This exercise uses calculated data for 8 crystals that contain silver. The table gives shear modulus, minimum optical phonon frequency and elastic constant C12, obtained with AM05 in SIESTA 5.4.2.

| crystal | structure | shear modulus (GPa) | min. optical phonon at Γ (cm⁻¹) | C12 (GPa) |
|---|---|---|---|---|
| Cu3Ag | Cu3Au type | 52.0 | 151 | 146 |
| LiAg7 | Fm-3m | 37.4 | 59 | 88 |
| AgAu3O2 | R-3m | 9.8 | 66 | 75 |
| Cu3AgO2 | R-3m | 8.3 | 84 | 72 |
| NaAg2 | P6/mmm | 13.0 | -60 | 51 |
| InCd2AgSe4 | I-42m | 14.6 | 36 | 49 |
| Mg2GaAgTe4 | I-42m | 13.2 | 39 | 35 |
| Rb3K3Ag2O2 | P-4m2 | 11.1 | 37 | 8 |

The highest minimum optical phonon frequency in the table belongs to Cu3Ag, at 151 cm⁻¹. The lowest belongs to NaAg2, at -60 cm⁻¹. A tendency appears when we sort by the elastic constant C12. As the elastic constant C12 becomes higher, the minimum optical phonon frequency mostly becomes higher. An example against the trend is LiAg7 compared with Cu3AgO2. With 88 GPa against 72 GPa, LiAg7 has the higher elastic constant C12. Its minimum optical phonon frequency, however, is lower: 59 cm⁻¹ against 84 cm⁻¹. We find the same kind of exception for NaAg2 and Mg2GaAgTe4. Here NaAg2 has the higher elastic constant C12, 51 GPa compared with 35 GPa. Its minimum optical phonon frequency should then follow the tendency. Instead, the minimum optical phonon frequency of NaAg2 is lower, at -60 cm⁻¹ compared with 39 cm⁻¹ for Mg2GaAgTe4.

Look at the signs of the phonon frequencies in the table. A negative value marks an imaginary frequency. Such a frequency tells us that this form of the structure is not stable.